## Maximum atomic spin moment, density of states near the Fermi level and work function of films that contain iron from calculation

For 8 films that contain iron, we calculated the maximum atomic spin moment, density of states near the Fermi level and work function with PBE, using SIESTA 5.4.2. The results are given below. All structures used here were relaxed beforehand with PBEsol.

```
crystal,crystal structure,film,max. spin moment of an atom (μB),DOS within 0.2 eV of the Fermi level (states/eV per atom),work function (eV)
Fe3Pt(111),Cu3Au type,4.2 Å,2.909,1.161,4.71
FeSb(10-10),NiAs type,13.7 Å,1.883,1.123,4.38
FeNi2Pd2Pt(100),C2,8.7 Å,3.172,1.113,5.02
FeCo4(100),C2/m,3.6 Å,2.736,1.107,4.22
FeCoNi(110),I4mm,8.7 Å,3.013,1.090,4.31
Fe2PdPt(110),Pmmm,8.7 Å,3.074,0.867,4.78
FeNi(101),P4/mmm,8.1 Å,2.862,0.844,4.76
RbFe2Bi2(101),I4/mmm,7.0 Å,2.749,0.704,2.74
```

Values of the maximum atomic spin moment lie between 1.883 μB, for FeSb(10-10), and 3.172 μB, for FeNi2Pd2Pt(100). A larger maximum atomic spin moment is, in most cases, accompanied by a larger work function. The trend does not hold for FeCoNi(110) and FeNi(101). Although the maximum atomic spin moment of FeCoNi(110) is larger (3.013 μB compared with 2.862 μB), its work function is smaller, at 4.31 eV against 4.76 eV. The comparison of RbFe2Bi2(101) with FeSb(10-10) gives another counterexample. Of the two, RbFe2Bi2(101) has the larger maximum atomic spin moment, 2.749 μB against 1.883 μB. Its work function, however, is smaller than that of FeSb(10-10), 2.74 eV against 4.38 eV. Separating the 3 crystals that contain platinum from the rest gives a mean maximum atomic spin moment of 3.052 μB for this group and 2.649 μB for the remainder. FeCo4(100) and RbFe2Bi2(101) have nearly the same maximum atomic spin moment (2.736 μB and 2.749 μB) but clearly different values of the work function (4.22 eV and 2.74 eV).